Point defects in crystals that contain sulfur: distance to the site's neighbours and change in volume per atom

For 12 point defects in crystals that contain sulfur, the distance to the site's neighbours and change in volume per atom were calculated with PET-OMat-S, using UPET. The results are given in the following table.

| crystal | crystal structure | defect | mean distance to neighbours (Å) | change in volume (%) |
|---|---|---|---|---|
| K2LiAgS2 | P-4m2 | Na-doped, cell of 24 atoms | 3.148 | -1.6 |
| GeSnTeS | R3m | 14.3% P | 2.796 | -1.4 |
| Zn5CdSe2S4 | P3m1 | P-doped, cell of 36 atoms | 2.348 | -0.7 |
| PdPtS2 | Pmmm | 16.7% P | 2.301 | 0.0 |
| CoSO4 | Cmcm | N-doped, cell of 36 atoms | 1.559 | 0.1 |
| ReMoTe2S2 | Imm2 | W-doped, cell of 24 atoms | 2.363 | 0.2 |
| SnS | Pnma | Pb-doped, cell of 32 atoms | 2.796 | 0.5 |
| HfSnS4 | Imma | Sb-doped, cell of 24 atoms | 2.630 | 0.6 |
| Na2Sr2CS | P-6 | As-doped, cell of 36 atoms | 3.097 | 1.3 |
| Cd5Se2S3 | R3m | 25% Sb | 2.859 | 1.6 |
| Zn2CdS3 | R3 | Cl-doped, cell of 24 atoms | 2.698 | 2.2 |
| Zn3HgSe2S2 | Pmm2 | Te-doped, cell of 32 atoms | 2.629 | 2.4 |

Within this set of crystals, the change in volume per atom and the distance to the site's neighbours showed no clear connection. A mean change in volume per atom of 1.3 % was found for the 3 crystals that contain zinc, and one of 0.1 % for the rest.